The numbers in this table are calculated, not measured: minimum direct gap, mean nearest-neighbour distance and effective electron mass for 11 crystals of space group Cmc2_1 that contain oxygen, from PBEsol runs in VASP. The mean atomic mass is not a calculated result. It follows directly from the formula.

| crystal | minimum direct gap (eV) | mean atomic mass (u) | mean nearest-neighbour distance (Å) | electron mass (mₑ) |
|---|---|---|---|---|
| In4CO4 | 1.101 | 59.48 | 2.09 | 0.2 |
| Al2O3 | 4.162 | 20.39 | 1.73 | 0.4 |
| Li2PbO3 | 1.111 | 44.85 | 1.97 | 0.5 |
| Y3GaO6 | 3.862 | 43.24 | 2.03 | 0.5 |
| Na2SiO3 | 4.189 | 20.34 | 1.85 | 0.5 |
| BaSnPbO4 | 2.828 | 75.32 | 2.17 | 0.5 |
| La2Si2O7 | 4.151 | 40.54 | 1.85 | 1.0 |
| Zr3N2O3 | 2.821 | 43.71 | 2.07 | 1.2 |
| Ca2Nb2O7 | 3.143 | 34.36 | 1.98 | 1.2 |
| Ti3N2O3 | 1.799 | 27.45 | 1.92 | 1.3 |
| Mg3Zr2O7 | 4.448 | 30.61 | 2.02 | 2.7 |

The minimum direct gap of Mg3Zr2O7 is largest in the table at 4.448 eV, while that of In4CO4 is smallest at 1.101 eV. Mean atomic mass and minimum direct gap tend to move in opposite directions here: where the mean atomic mass is higher, the minimum direct gap is mostly smaller. Compare Y3GaO6 with Ti3N2O3: mean atomic mass is 43.24 u and 27.45 u, minimum direct gap is 3.862 eV and 1.799 eV. So Y3GaO6 has the higher mean atomic mass but the larger minimum direct gap.